Calculated band gap, volume per atom and static permittivity for crystals that contain sulfur

The table below lists the band gap, volume per atom and static permittivity of 10 crystals that contain sulfur. I calculated all values with PBEsol in the unnamed code.

\begin{tabular}{lrrr}
\hline
crystal & band gap (eV) & volume per atom (Å³) & static relative permittivity \\
\hline
Ca2MgS3 (Cc) & 3.43 & 27.404 & 6.61 \\
YAuS2 (R-3m) & 1.63 & 25.982 & 10.85 \\
Ge2SeS3 (C2) & 1.97 & 24.391 & 9.76 \\
KMg2GaS4 (I-42m) & 2.60 & 22.744 & 8.40 \\
ScAlCuAgS4 (I-4) & 1.54 & 20.372 & 10.16 \\
ScCuS2 (I-42d) & 1.08 & 20.245 & 11.48 \\
YAuSO (R3m) & 1.38 & 20.034 & 11.22 \\
ScAlCu2SeS3 (P1) & 1.51 & 19.701 & 11.58 \\
GaAg2BSeS3 (P1) & 1.39 & 18.889 & 10.93 \\
Li4SO (P4/mmm) & 2.62 & 11.413 & 12.03 \\
\hline
\end{tabular}

The static permittivity and the volume per atom largely move against each other: the higher the one, the smaller the other, as a rule. YAuS2 and KMg2GaS4 break the pattern. With 10.85, YAuS2 has the higher static permittivity (against 8.40 for KMg2GaS4), while its volume per atom of 25.982 Å³ is larger than the 22.744 Å³ of KMg2GaS4. I find YAuS2 and GaAg2BSeS3 close in static permittivity (10.85 and 10.93) but well apart in volume per atom (25.982 Å³ and 18.889 Å³).

Keep in mind that calculations of this sort leave open whether all of these crystals can be made, and some exist only on paper.